## Results for crystals of three elements: band gap on the k-point mesh and net spin moment per atom

With r2SCAN in VASP, the band gap on the k-point mesh and net spin moment per atom were calculated for 10 crystals of three elements, and the table collects the results. Structural relaxation had been carried out separately, with PBE+U. A gap below 0.1 eV counts as zero.

```
crystal           gap on the k-point mesh (eV)  net moment per atom (μB)
Y2MnO4 (Cmce)                              1.3                     0.000
MnAg2F5 (C2/c)                             1.2                     0.000
Y2Ni2O5 (Pbam)                             1.2                     0.000
K2VF5 (C2/m)                               1.2                     0.000
LiVF4 (P2_1/c)                             1.1                     0.333
CsVF4 (Pmmn)                               0.9                     0.000
Rb2V5O13 (I4mm)                            0.8                     0.050
Na2Ni2F7 (Imma)                            0.0                     0.091
V2Cu6O7 (P2_1/c)                           0.0                     0.133
VWO5 (Pnma)                                0.0                     0.137
```

The band gap on the k-point mesh and the net spin moment per atom tend to move in opposite directions across the table. A counterexample is LiVF4, whose band gap on the k-point mesh of 1.1 eV is larger than the 0.0 eV of Na2Ni2F7, while its net spin moment per atom, 0.333 μB, is larger than the 0.091 μB found for Na2Ni2F7.